Results for crystals of space group Fddd that contain vanadium: density, band gap and volume per atom

The table below lists the density, band gap and volume per atom of 7 crystals of space group Fddd that contain vanadium, calculated with r2SCAN in VASP 6.6.1. The mean atomic mass listed in the table is not a result of the calculations but follows directly from the chemical formula.

| crystal | density (g/cm³) | mean atomic mass (u) | band gap (eV) | volume per atom (Å³) |
|---|---|---|---|---|
| Cs2LiVS4 | 3.0 | 56.49 | 1.89 | 31.253 |
| Rb2LiVS4 | 2.6 | 44.63 | 1.86 | 28.156 |
| K2LiVS4 | 2.1 | 33.04 | 1.82 | 25.894 |
| K2VAgS4 | 2.9 | 45.66 | 1.55 | 26.250 |
| V | 6.3 | 50.94 | 0.00 | 13.467 |
| VPdPt | 13.7 | 117.48 | 0.00 | 14.290 |
| VSi2 | 4.7 | 35.70 | 0.00 | 12.519 |

- The band gap increases monotonically in the series K2LiVS4 1.82 eV, Rb2LiVS4 1.86 eV, Cs2LiVS4 1.89 eV, where only one element varies, down a group of the periodic table.
- Crystals with a larger band gap tend to have a larger volume per atom as well, although the relation is not strict.
- Not every pair follows the trend, however. K2LiVS4 has a larger band gap than K2VAgS4, with 1.82 eV compared with 1.55 eV, but its volume per atom of 25.894 Å³ is smaller than the 26.250 Å³ of K2VAgS4.

Calculations of this kind do not establish whether all of these crystals can be synthesised, and some of them exist only on paper.